This table collects the surface energy and work function of 10 films that contain silicon. The values come from r2SCAN+D3(BJ) calculations carried out in the unnamed plane-wave code.

```json
[
  {"crystal": "TiSi2(110)", "crystal structure": "Fddd", "film": "6.2 Å", "surface energy (J/m²)": 2.5, "work function (eV)": 4.89},
  {"crystal": "SiC(100)", "crystal structure": "C2/m", "film": "5.0 Å", "surface energy (J/m²)": 2.1, "work function (eV)": 4.49},
  {"crystal": "MoSi2(11-20)", "crystal structure": "P6_222", "film": "6.1 Å", "surface energy (J/m²)": 2.7, "work function (eV)": 4.25},
  {"crystal": "W2MoSi6(001)", "crystal structure": "C222", "film": "6.6 Å", "surface energy (J/m²)": 2.6, "work function (eV)": 4.25},
  {"crystal": "WSi2(0001)", "crystal structure": "P6_422", "film": "11.1 Å", "surface energy (J/m²)": 2.5, "work function (eV)": 4.20},
  {"crystal": "VSi2(0001)", "crystal structure": "P6_422", "film": "8.5 Å", "surface energy (J/m²)": 2.7, "work function (eV)": 4.12},
  {"crystal": "Zr2SiGe(100)", "crystal structure": "Pmn2_1", "film": "5.7 Å", "surface energy (J/m²)": 2.0, "work function (eV)": 3.72},
  {"crystal": "Zr3Si(110)", "crystal structure": "P4_2/n", "film": "7.7 Å", "surface energy (J/m²)": 2.1, "work function (eV)": 3.36},
  {"crystal": "SrSi2(001)", "crystal structure": "P4_132", "film": "4.9 Å", "surface energy (J/m²)": 1.0, "work function (eV)": 3.33},
  {"crystal": "ZrTiSi2(010)", "crystal structure": "Pmn2_1", "film": "20.1 Å", "surface energy (J/m²)": 2.9, "work function (eV)": 2.51}
]
```

The data give no clear trend of work function with surface energy. For the 3 entries that contain zirconium, the mean work function comes to 3.20 eV. For the rest it is 4.22 eV. The largest work function in the table belongs to TiSi2(110) (4.89 eV), the smallest to ZrTiSi2(010) (2.51 eV).